## Computed elastic constant C13, Young's modulus and volume per atom for crystals that contain arsenic

The following table contains the elastic constant C13, Young's modulus and volume per atom of 9 crystals that contain arsenic. These values were obtained by calculation with SevenNet-0, run in SevenNet.

| crystal | structure | C13 (GPa) | Young's modulus (GPa) | volume per atom (Å³) |
|---|---|---|---|---|
| GaIn3Sb2As2 | P3m1 | 29 | 35.73 | 31.448 |
| Ga5SbAs4 | R3m | 33 | 56.55 | 24.901 |
| GaIn4Sb3As2 | I-4m2 | 34 | 36.98 | 32.323 |
| Al2GaSb2As | P3m1 | 34 | 52.14 | 27.750 |
| Al2SbAs | R3m | 38 | 57.72 | 26.596 |
| CdGeAs2 | I-42d | 42 | 33.59 | 26.414 |
| Al2SbAs | P-4m2 | 46 | 58.04 | 26.549 |
| Ga7As2P5 | R3m | 47 | 76.04 | 21.585 |
| BaCo2AsP | I4mm | 62 | 73.86 | 19.074 |

No crystal in the table exceeded Ga7As2P5 in Young's modulus (76.04 GPa), and none fell below CdGeAs2 (33.59 GPa). A higher elastic constant C13 was usually found in the crystals whose Young's modulus was higher. One exception was Ga5SbAs4, whose Young's modulus of 56.55 GPa was higher than the 33.59 GPa of CdGeAs2, while its elastic constant C13, 33 GPa, was lower than that of CdGeAs2, 42 GPa.